I've put the mean nearest-neighbour distance and band gap of 8 films with (100) faces that contain oxygen into the table below. The figures come from PBE+D3 calculations run in SIESTA 5.4.2.

```
crystal       crystal structure                     film  mean nearest-neighbour distance (Å)  band gap (eV)
CdSO4(100)               Pmn2_1                   13.2 Å                               1.6369            2.6
SiGeO4(100)                Cmmm                    9.2 Å                               1.7927            2.0
ZnSnO3(100)                C2/m                   12.6 Å                               1.9868            0.5
LaSbO4(100)                Pbcn                    8.1 Å                               2.0684            2.1
SnO2(100)                     –   11 Å, O at the surface                               2.0802            0.8
MgPbO2(100)              P4/nmm                    6.4 Å                               2.0955            1.3
Sn4SO7(100)                   –   11 Å, S at the surface                               2.1369            0.0
Sn4SeO7(100)                  –  11 Å, Se at the surface                               2.1504            0.0
```

The mean nearest-neighbour distance ranges from 1.6369 Å for CdSO4(100) up to 2.1504 Å for Sn4SeO7(100). If you compare two crystals, the one with the larger band gap usually has the smaller mean nearest-neighbour distance. The trend breaks down for MgPbO2(100) and ZnSnO3(100). Although MgPbO2(100) has the larger band gap of the two (1.3 eV and 0.5 eV), its mean nearest-neighbour distance is larger than that of ZnSnO3(100) (2.0955 Å and 1.9868 Å).